Table: band gaps of crystals of space group R-3

Listed below are the band gaps of 8 crystals of space group R-3, as calculated with HSE06 in VASP. The atomic positions and cell shapes were relaxed with r2SCAN first. The column with the mean atomic mass needs no calculation, since the formula alone determines it.

```
crystal     mean atomic mass (u)  band gap (eV)
PdPt3Te8                     143           0.00
Sb                           122           0.00
Li2MoGeSe6                    66           0.00
WSeO6                         45           2.74
ZrZnO3                        41           5.67
YScB2S6                       35           2.79
Si                            28           0.27
CaCdC2O6                      27           5.55
```

Splitting the table helps here: the 3 crystals that contain oxygen have an average band gap of 4.65 eV, the other crystals one of 0.61 eV. Crystals with a higher mean atomic mass mostly have a smaller band gap. An exception: ZrZnO3 has a mean atomic mass of 41 u and Si one of 28 u, so the mean atomic mass of ZrZnO3 is higher. Even so, the band gap of ZrZnO3 (5.67 eV) is larger than that of Si (0.27 eV).